Table: maximum zone-centre phonon frequency without LO shift, minimum optical phonon frequency, Young's modulus and bulk modulus of crystals of space group Cm

This table gives calculated values of the maximum zone-centre phonon frequency without LO shift, minimum optical phonon frequency, Young's modulus and bulk modulus for 15 crystals of space group Cm. All calculations were carried out with MACE-MPA-0 in MACE 0.3.16.

```
crystal       max. phonon at Γ, no LO shift (cm⁻¹)  min. optical phonon at Γ (cm⁻¹)  Young's modulus (GPa)  bulk modulus (GPa)
CrWP4                                        390.8                            125.0                 245.13                 156
Al5NiCu4                                     378.5                            105.2                 168.80                 121
Y2SiSnO7                                     914.7                             99.7                  98.93                  98
Ga5As4P                                      334.6                             72.2                  93.33                  69
HfFe5Ge2Sn2                                  205.9                             62.7                 100.34                  83
Al5InAs5P                                    385.5                             60.5                  87.17                  78
Ga2Cd3SnO8                                   598.9                             58.6                  98.81                 131
Co5Pd3Si8                                    388.8                             58.5                 184.68                 171
ZrSn3Se2S6                                   305.9                             49.3                  49.61                  32
Zn2CdTe2S                                    260.5                             47.0                  51.14                  45
AlIn4SbP4                                    405.4                             47.0                  73.31                  66
ScBSb2                                       733.0                             40.9                  55.21                  42
ZnPb2Se2S                                    244.5                             33.4                  16.67                  12
AlGa2InBi3As                                 255.1                             33.3                  39.99                  41
Cd2Hg3Te3Se2                                 159.2                             24.3                  35.99                  36
```

There is a general tendency for the Young's modulus to rise with the bulk modulus: a higher bulk modulus mostly goes with a higher Young's modulus. The trend does not hold everywhere. Compare Ga2Cd3SnO8 and HfFe5Ge2Sn2, with a bulk modulus of 131 GPa and 83 GPa respectively. Although Ga2Cd3SnO8 has the higher bulk modulus, its Young's modulus of 98.81 GPa is lower than the 100.34 GPa found for HfFe5Ge2Sn2.